## Ionisation energy, minimum direct gap and surface energy of films with (010) faces that contain oxygen

This brief collects calculated values of ionisation energy, minimum direct gap and surface energy for 16 films with (010) faces that contain oxygen. All calculations were done with PBE in VASP 6.6.1.

```json
[
  {"crystal": "Pb2O3(010)", "crystal structure": "P2_1/c", "film": "11.5 Å", "ionisation energy (eV)": 5.03, "minimum direct gap (eV)": 0.95, "surface energy (J/m²)": 0.522},
  {"crystal": "Bi4PClO4(010)", "crystal structure": "C2/m", "film": "3.9 Å", "ionisation energy (eV)": 4.63, "minimum direct gap (eV)": 1.26, "surface energy (J/m²)": 0.363},
  {"crystal": "ZnCdO2(010)", "crystal structure": "Pmc2_1", "film": "6.1 Å", "ionisation energy (eV)": 5.84, "minimum direct gap (eV)": 0.95, "surface energy (J/m²)": 0.681},
  {"crystal": "Ag2O3(010)", "crystal structure": "Fdd2", "film": "9.7 Å", "ionisation energy (eV)": 6.61, "minimum direct gap (eV)": 0.32, "surface energy (J/m²)": 0.968},
  {"crystal": "Mg3CdO4(010)", "crystal structure": "Cm", "film": "8.4 Å", "ionisation energy (eV)": 5.59, "minimum direct gap (eV)": 2.00, "surface energy (J/m²)": 1.083},
  {"crystal": "AlInCu2O4(010)", "crystal structure": "C2/m", "film": "7.7 Å", "ionisation energy (eV)": 4.64, "minimum direct gap (eV)": 0.22, "surface energy (J/m²)": 0.770},
  {"crystal": "NbAlO4(010)", "crystal structure": "Cmmm", "film": "13.2 Å", "ionisation energy (eV)": 7.04, "minimum direct gap (eV)": 1.67, "surface energy (J/m²)": 0.300},
  {"crystal": "ZrHf3O8(010)", "crystal structure": "Cmmm", "film": "10.4 Å", "ionisation energy (eV)": 6.96, "minimum direct gap (eV)": 2.82, "surface energy (J/m²)": 1.095},
  {"crystal": "SiGeO4(010)", "crystal structure": "Cmmm", "film": "15.5 Å", "ionisation energy (eV)": 7.68, "minimum direct gap (eV)": 2.15, "surface energy (J/m²)": 0.923},
  {"crystal": "MgTiCu2O4(010)", "crystal structure": "C2/m", "film": "4.6 Å", "ionisation energy (eV)": 4.50, "minimum direct gap (eV)": 0.24, "surface energy (J/m²)": 1.086},
  {"crystal": "HfSn3O8(010)", "crystal structure": "Cmmm", "film": "6.9 Å", "ionisation energy (eV)": 7.60, "minimum direct gap (eV)": 1.67, "surface energy (J/m²)": 0.899},
  {"crystal": "ZnWO4(010)", "crystal structure": "P2/c", "film": "17.5 Å", "ionisation energy (eV)": 7.19, "minimum direct gap (eV)": 2.98, "surface energy (J/m²)": 0.256},
  {"crystal": "MgWO4(010)", "crystal structure": "P2/c", "film": "11.5 Å", "ionisation energy (eV)": 7.00, "minimum direct gap (eV)": 3.52, "surface energy (J/m²)": 0.473},
  {"crystal": "NaCuO2(010)", "crystal structure": "C2/m", "film": "8.3 Å", "ionisation energy (eV)": 4.14, "minimum direct gap (eV)": 0.63, "surface energy (J/m²)": 1.562},
  {"crystal": "Ca2PbO4(010)", "crystal structure": "Pbam", "film": "9.9 Å", "ionisation energy (eV)": 5.24, "minimum direct gap (eV)": 1.77, "surface energy (J/m²)": 0.972},
  {"crystal": "Cs3ClO(010)", "crystal structure": "Pnma", "film": "6.7 Å", "ionisation energy (eV)": 2.09, "minimum direct gap (eV)": 0.91, "surface energy (J/m²)": 0.130}
]
```

There is no clear connection between the surface energy and the minimum direct gap of these crystals.